## Survey of band gaps across crystals of space group P-3m1

The following 13 crystals of space group P-3m1 were calculated with G0W0@PBE. The program was VASP. The table shows their band gaps. The structures used here come from an earlier relaxation with PBEsol. The column for mean atomic mass is taken from the formula alone, not from the calculations.

```
crystal,mean atomic mass (u),band gap (eV)
CaMg2Sb2,66,1.457
ScGa2InO6,40,3.688
CaCd2As2,83,0.813
ScAl2GaO6,26,5.425
Li2CuBr3,53,3.527
CaMg2N2,23,3.197
K3BrCl2,45,7.398
Sc2GaInO6,37,3.460
CaZn2P2,47,1.563
Y2GaInO6,46,2.229
Li2CuI3,76,2.624
GaIn2N3,57,0.953
In2AuCl3,89,1.833
```

Among these crystals, the band gap of K3BrCl2 is largest, namely 7.398 eV. That of CaCd2As2 is smallest, namely 0.813 eV. The band gap and the mean atomic mass tend to move in opposite directions. Where the band gap is larger, the mean atomic mass is mostly lower. Compare K3BrCl2 and CaMg2N2. The band gap of K3BrCl2 is larger, at 7.398 eV against 3.197 eV. Yet its mean atomic mass is higher: 45 u against 23 u. Of the crystals listed, 4 contain calcium. Their mean band gap is 1.758 eV. The mean for the remainder is 3.460 eV.